**On the defect formation energy and gap between filled and empty levels of selenium interstitials**

Calculations with PBE+D3(BJ) in Quantum ESPRESSO gave the defect formation energy and gap between filled and empty levels listed here for 11 selenium interstitials.

```
crystal      crystal structure                                                                       defect  defect formation energy (eV)  gap between filled and empty levels (eV)
In4Se3S                   P3m1                                            Se interstitial, cell of 33 atoms                         1.875                                     0.064
Se                      P3_121                                            Se interstitial, cell of 28 atoms                         1.730                                     0.379
In2SeS                   P-6m2  Se interstitial, +0.8% biaxial strain in the (0001) plane, cell of 33 atoms                         1.595                                     0.454
BiSb3Te3Se3                R3m                                            Se interstitial, cell of 31 atoms                         1.484                                     0.136
Sb4Te5Se                    Cm                                            Se interstitial, cell of 31 atoms                         1.446                                     0.106
Sn2Se3S                     Pm                                            Se interstitial, cell of 25 atoms                         1.236                                     0.439
SnSeS                   P2_1/m   Se interstitial, +1.6% biaxial strain in the (100) plane, cell of 25 atoms                         1.161                                     0.569
SeS2                        C2                                            Se interstitial, cell of 25 atoms                         1.025                                     1.242
SiSnSe2S2                   Pm                                            Se interstitial, cell of 25 atoms                         0.985                                     0.427
Al2SeS                   P-6m2                                            Se interstitial, cell of 33 atoms                        -0.211                                     1.078
Al4Se3S                   P3m1                                            Se interstitial, cell of 33 atoms                        -0.276                                     1.062
```

For defect formation energy, the extremes were the Se interstitial in In4Se3S at 1.875 eV and the Se interstitial in Al4Se3S at -0.276 eV. Where the gap between filled and empty levels was larger, the defect formation energy was usually lower. A counterexample was the Se interstitial in Se compared with the Se interstitial in Sb4Te5Se. Its gap between filled and empty levels of 0.379 eV exceeded the 0.106 eV of the Se interstitial in Sb4Te5Se, but its defect formation energy of 1.730 eV was higher than the 1.446 eV of the Se interstitial in Sb4Te5Se. The tendency also failed for the Se interstitial in In2SeS and the Se interstitial in SiSnSe2S2. Here the Se interstitial in In2SeS was the crystal with the larger gap between filled and empty levels, 0.454 eV compared with 0.427 eV, and still its defect formation energy was higher than that of the Se interstitial in SiSnSe2S2: 1.595 eV against 0.985 eV. Across the table, the 8 crystals that contain sulfur had a mean defect formation energy of 0.924 eV, and the others one of 1.553 eV. The defects carried no charge. Their energies assumed atoms were exchanged with the pure elements.